**Effective hole mass, mean nearest-neighbour distance and effective electron mass of crystals of space group R3c that contain oxygen**

We ran PBEsol calculations in VASP on 12 crystals of space group R3c that contain oxygen, and what you see in the table are the resulting effective hole mass, mean nearest-neighbour distance and effective electron mass.

```
crystal,hole mass (mₑ),mean nearest-neighbour distance (Å),electron mass (mₑ)
MgSiO3,1.76,1.812,0.43
Ag3PO3,0.60,1.910,0.51
AlInO3,2.68,1.935,0.28
NbCuO3,2.18,1.950,0.68
TiRuO3,0.57,1.966,0.88
Ag3AsO3,1.16,1.977,1.21
GaInO3,1.50,1.980,0.18
AgNbO3,1.67,1.993,1.05
ZnSnO3,2.20,2.009,0.19
LiBiO3,1.97,2.027,0.49
Ag3SbO3,1.15,2.077,1.23
ZrCdO3,2.26,2.090,0.41
```

Knowing the mean nearest-neighbour distance of a crystal in this table doesn't really tell you much about its effective hole mass. For mean nearest-neighbour distance, the two ends are ZrCdO3 at 2.090 Å and MgSiO3 at 1.812 Å.